**Worked example: mean nearest-neighbour distances of crystals that contain carbon**

For 13 crystals that contain carbon, the mean nearest-neighbour distances are given in the following table. The values were obtained from calculations with r2SCAN in VASP 6.6.1. The mean atomic mass in the table is not a result of the calculations. It follows directly from the formula.

| crystal | structure | mean nearest-neighbour distance (Å) | mean atomic mass (u) |
|---|---|---|---|
| HfSnPbC | P3m1 | 2.46 | 129.1 |
| HfWCN | P3m1 | 2.21 | 97.1 |
| TaC | NiAs type | 2.28 | 96.5 |
| Hf2CN | P-3m1 | 2.28 | 95.7 |
| Hf3C2N | C2/m | 2.28 | 95.6 |
| ZrHf3C4 | Pm-3m | 2.33 | 84.3 |
| Hf2VC3 | P2_1/m | 2.19 | 74.0 |
| Zn3SiGe2C3S3 | P31c | 2.06 | 41.8 |
| Nb2V3C5 | I4/mmm | 2.10 | 39.9 |
| Si4SnC3 | Pm | 1.88 | 33.4 |
| CuCNO | P6_3mc | 1.35 | 26.4 |
| Si2C3 | R3m | 1.74 | 18.4 |
| B4C | R-3m | 1.62 | 11.1 |

The largest mean nearest-neighbour distance in the table is found for HfSnPbC (2.46 Å), and the smallest mean nearest-neighbour distance for CuCNO (1.35 Å). In general, the mean atomic mass tends to be higher where the mean nearest-neighbour distance is larger. This is a tendency, not a strict rule. Not all crystals follow the trend, as ZrHf3C4 and HfWCN show. The mean nearest-neighbour distance is larger for ZrHf3C4 (2.33 Å versus 2.21 Å), but the mean atomic mass of ZrHf3C4, 84.3 u, is lower than that of HfWCN, 97.1 u.